### Crystals of two elements and their volume per atom and minimum direct gap

This page gathers volume per atom and minimum direct gap for 12 crystals of two elements. None of these numbers are measured. They come from PBE calculations run in the unnamed code.

| crystal | volume per atom (Å³) | minimum direct gap (eV) |
|---|---|---|
| CsCl (rock salt) | 44.3 | 4.85 |
| MgSe (P6_3mc) | 26.9 | 2.54 |
| Au2S (Cmcm) | 26.3 | 0.51 |
| Al2Se3 (P6_1) | 25.6 | 2.38 |
| Al2S3 (P6_1) | 22.0 | 3.25 |
| OsAs2 (Pnnm) | 17.4 | 0.89 |
| HfC (R3m) | 15.9 | 0.77 |
| Cu2O (Cmcm) | 13.8 | 0.86 |
| GeC (zinc blende) | 12.2 | 3.14 |
| AlF3 (R-3c) | 11.7 | 7.56 |
| Ge2C3 (R-3m) | 11.1 | 0.26 |
| SiC3 (R3m) | 8.2 | 3.07 |

The largest volume per atom in the table belongs to CsCl (44.3 Å³). The smallest volume per atom belongs to SiC3 (8.2 Å³). We do not see any clear link between minimum direct gap and volume per atom for these crystals. Crystals that contain carbon (4 of them) have a mean volume per atom of 11.8 Å³, whereas the other crystals average 23.5 Å³.

Volumes calculated with PBE tend to be slightly larger than measured, which makes the densities come out slightly too low.